Comparing formation energy, volume per atom and band gap among crystals that contain cadmium

Here we look at 16 crystals that contain cadmium. Their formation energy, volume per atom and band gap, as listed below, are results of calculations with r2SCAN+rVV10, performed in the unnamed plane-wave code. The mean atomic mass given in the table is not a result of the calculations. It follows directly from the chemical formula.

| crystal | structure | formation energy (eV/atom) | volume per atom (Å³) | mean atomic mass (u) | band gap (eV) |
|---|---|---|---|---|---|
| Be3CdO4 | I-42m | -2.3546 | 8.666 | 25.4 | 3.64 |
| Mg2Zn3CdO6 | R3 | -1.9907 | 12.338 | 37.8 | 1.72 |
| CdSnO3 | R-3 | -1.7102 | 12.867 | 55.8 | 1.80 |
| In2CdSnO6 | P-6m2 | -1.5485 | 13.598 | 55.7 | 0.00 |
| MgCd3Cu2O6 | P31m | -1.1664 | 13.675 | 48.7 | 0.00 |
| MgCd3Co2O6 | P31m | -1.3880 | 13.772 | 47.9 | 0.00 |
| SrCd3O4 | Pm-3m | -1.7014 | 13.850 | 61.1 | 0.24 |
| Mn2CdReGe2 | Cccm | 0.0902 | 17.603 | 92.3 | 0.00 |
| CdS | Cmcm | -0.6598 | 21.589 | 72.2 | 0.77 |
| CdCoSe2 | P-4m2 | -0.2433 | 23.495 | 82.3 | 0.45 |
| CdGeSe2 | P-6m2 | -0.1694 | 30.745 | 85.7 | 0.00 |
| CdSnTe2 | P4mm | -0.0704 | 32.769 | 121.6 | 0.00 |
| MgCdTe2 | I-42d | -0.7676 | 33.968 | 98.0 | 2.12 |
| MgCd4Te5 | R3m | -0.6144 | 34.358 | 111.2 | 1.40 |
| CdPbSe2 | P-6m2 | -0.3999 | 34.530 | 119.4 | 0.00 |
| Ba4CdHgSn2 | R-3m | -0.7010 | 36.876 | 137.5 | 0.00 |

The table suggests a connection between mean atomic mass and formation energy. Crystals with a higher mean atomic mass usually show a higher formation energy as well. The trend does not hold for Ba4CdHgSn2 and Mn2CdReGe2. Although the mean atomic mass of Ba4CdHgSn2 is higher (137.5 u compared with 92.3 u), its formation energy of -0.7010 eV/atom is lower than the 0.0902 eV/atom of Mn2CdReGe2. Of the crystals in the table, Mn2CdReGe2 has the highest formation energy, 0.0902 eV/atom, and Be3CdO4 has the lowest, -2.3546 eV/atom.